### Computed refractive index at 589 nm, extinction coefficient at 589 nm and refractive index at 193 nm of crystals of two elements

For 8 crystals of two elements, the refractive index at 589 nm, extinction coefficient at 589 nm and refractive index at 193 nm given here were computed at the LAK level using VASP 6.6.1.

| crystal | structure | refractive index at 589 nm | extinction coefficient at 589 nm | refractive index at 193 nm |
|---|---|---|---|---|
| TeO2 | P4_12_12 | 2.31 | 0.000 | 2.0 |
| TiO2 | I4_1/amd | 2.60 | 0.000 | 2.0 |
| Al2Mo3 | P4/mbm | 3.50 | 2.246 | 1.4 |
| MgSe | rock salt | 2.46 | 0.000 | 2.5 |
| Mo3P2 | P4/mbm | 2.65 | 4.445 | 2.3 |
| Ga2Mo3 | P4/mbm | 3.38 | 2.394 | 1.4 |
| Hf5Si3 | P6_3/mcm | 3.59 | 2.952 | 2.1 |
| MgO | rock salt | 1.67 | 0.000 | 1.9 |

Crystals with a higher refractive index at 589 nm tend to have a higher extinction coefficient at 589 nm as well, although the trend is not without exceptions. A case that does not fit is the comparison of Al2Mo3 (refractive index at 589 nm 3.50, extinction coefficient at 589 nm 2.246) with Mo3P2 (refractive index at 589 nm 2.65, extinction coefficient at 589 nm 4.445), where the higher refractive index at 589 nm is accompanied by a lower extinction coefficient at 589 nm.